Below are 18 point defects in crystals that contain magnesium. The columns give their defect formation energy and density of states near the Fermi level. These values come from r2SCAN calculations in GPAW.

\begin{tabular}{lrrrr}
\hline
crystal & crystal structure & defect & defect formation energy (eV) & DOS within 0.4 eV of the Fermi level (states/eV per atom) \\
\hline
Mg5Au & R32 & Mg vacancy (next to 2 Au and 10 Mg), cell of 23 atoms & 0.763 & 0.34 \\
MgZrInC & P-6m2 & Zr vacancy, cell of 31 atoms & 5.760 & 0.37 \\
MgHf & R-3m & Hf vacancy, cell of 31 atoms & 2.077 & 0.76 \\
MgAu & CsCl type & Mg-on-Au antisite, cell of 32 atoms & -0.281 & 0.27 \\
MgCdAg2 & Heusler & Cd-on-Ag antisite, cell of 32 atoms & 0.171 & 0.26 \\
BaMg2 & P6\_3/mmc & Mg vacancy (6-fold site), cell of 35 atoms & 0.902 & 0.79 \\
MgPd & CsCl type & Mg-on-Pd antisite, cell of 32 atoms & 0.044 & 0.35 \\
LiMgSb & half-Heusler & Sb vacancy, cell of 23 atoms & 2.665 & 0.16 \\
Mg5Hg3 & P6\_3/mcm & Hg vacancy, cell of 31 atoms & 1.093 & 0.30 \\
Mg2Sc & P6\_3/mmc & Ar interstitial, cell of 25 atoms & 4.770 & 0.86 \\
MgAl2Cu & Cmcm & Al vacancy, cell of 31 atoms & 1.715 & 0.29 \\
Mg2ZnHgO4 & P4/mmm & Zn-on-Mg antisite, cell of 32 atoms & 2.787 & 0.07 \\
Mg & hcp & H interstitial, cell of 37 atoms & 0.117 & 0.34 \\
MgHg2N2 & P-3m1 & Hg vacancy, cell of 34 atoms & 1.035 & 0.43 \\
MgCu2 & cubic Laves & Mg vacancy, cell of 23 atoms & 1.571 & 0.35 \\
Mg14AgSb & P-6m2 & Mg interstitial, cell of 33 atoms & 1.428 & 0.35 \\
Mg3Sb2P4 & P-43m & Sb vacancy (site 2 of 2), cell of 35 atoms & -0.247 & 0.17 \\
Mg2Au3 & P-3m1 & Mg vacancy, cell of 29 atoms & 1.852 & 0.30 \\
\hline
\end{tabular}

Knowing the density of states near the Fermi level does not help to predict the defect formation energy for these crystals. The Zr vacancy in MgZrInC has the highest defect formation energy in the table, at 5.760 eV. The Mg-on-Au antisite in MgAu has the lowest, at -0.281 eV. All defects here carry no charge. The energies refer to exchange of atoms with the pure elements.